Band gap, density and volume per atom for a set of crystals that contain arsenic

With LDA in ABINIT, the band gap, density and volume per atom were calculated for 10 crystals that contain arsenic. The table collects the results.

| crystal | structure | band gap (eV) | density (g/cm³) | volume per atom (Å³) |
|---|---|---|---|---|
| GaIn3As4 | P-4m2 | 0.000 | 5.71 | 25.952 |
| In4SbAs3 | I-42m | 0.000 | 5.81 | 28.774 |
| Ga2InSbAs2 | P3m1 | 0.000 | 5.67 | 25.674 |
| Ga2SbAs | P-4m2 | 0.000 | 5.64 | 24.761 |
| In2SbAs | P-4m2 | 0.000 | 5.83 | 30.332 |
| Al2BAsP2 | I-4m2 | 0.531 | 3.19 | 17.513 |
| Al2SbAs | P-4m2 | 0.640 | 4.13 | 25.208 |
| Ga4As3P | P-43m | 0.813 | 5.20 | 21.333 |
| Ga3AsP2 | P3m1 | 1.209 | 4.71 | 20.326 |
| Al3As2P | I-4m2 | 1.313 | 3.38 | 21.453 |

Sorting by volume per atom brings out a trend: the density is mostly higher where the volume per atom is larger, even if not in every case. For Al2SbAs and Ga4As3P the tendency is reversed: volume per atom 25.208 Å³ against 21.333 Å³, density 4.13 g/cm³ against 5.20 g/cm³, so Al2SbAs has the larger volume per atom but the lower density. The density of a crystal equals its mean atomic mass over its volume per atom. In units of u and Å³, this ratio times 1.6605 is the density in g/cm³. At the top end of the volume per atom range stands In2SbAs with 30.332 Å³. The bottom end is Al2BAsP2 with 17.513 Å³. Averaged over the 4 crystals that contain phosphorus, the volume per atom is 20.156 Å³, against 26.784 Å³ for the rest.